We calculated the effective electron mass and band gap of 13 crystals that contain sulfur with mBJ in VASP and give the results in the table. These values rest on structures relaxed earlier with PBEsol. The mean atomic mass is not a calculated result. It follows directly from the formula.

| crystal | structure | electron mass (mₑ) | band gap (eV) | mean atomic mass (u) |
|---|---|---|---|---|
| Au2BiS3 | P2_1/c | 1.349 | 0.8 | 116.5 |
| FeSeS | Pmn2_1 | 0.808 | 1.3 | 55.6 |
| Lu8Te3SO8 | P4/mmm | 1.092 | 1.5 | 97.1 |
| ScAgS2 | R3m | 0.848 | 1.9 | 54.2 |
| K2PtS2 | Immm | 0.857 | 2.0 | 67.5 |
| Cd2PbS3 | Cc | 0.874 | 2.8 | 88.0 |
| SO3 | R-3c | 0.838 | 2.9 | 20.0 |
| PbPS3 | P2_1/c | 0.668 | 3.0 | 66.9 |
| Sr2SnS4 | Ama2 | 0.928 | 3.5 | 60.3 |
| Na8Se3S | Pm-3m | 0.389 | 4.3 | 37.7 |
| Na8SeS3 | Pm-3m | 0.427 | 4.8 | 29.9 |
| SrCdS2O8 | Amm2 | 0.669 | 6.2 | 32.7 |
| MgSO4 | Cmcm | 0.569 | 8.4 | 20.1 |

Sorting by effective electron mass roughly sorts by mean atomic mass as well, in the same direction. Compare SO3 and Na8Se3S: the effective electron mass is 0.838 mₑ for SO3 and 0.389 mₑ for Na8Se3S, while the mean atomic mass is 20.0 u and 37.7 u. So here the larger effective electron mass goes with the lower mean atomic mass. The 3 crystals that contain selenium have a mean effective electron mass of 0.541 mₑ, the others one of 0.869 mₑ. The effective electron mass is largest for Au2BiS3 (1.349 mₑ) and smallest for Na8Se3S (0.389 mₑ).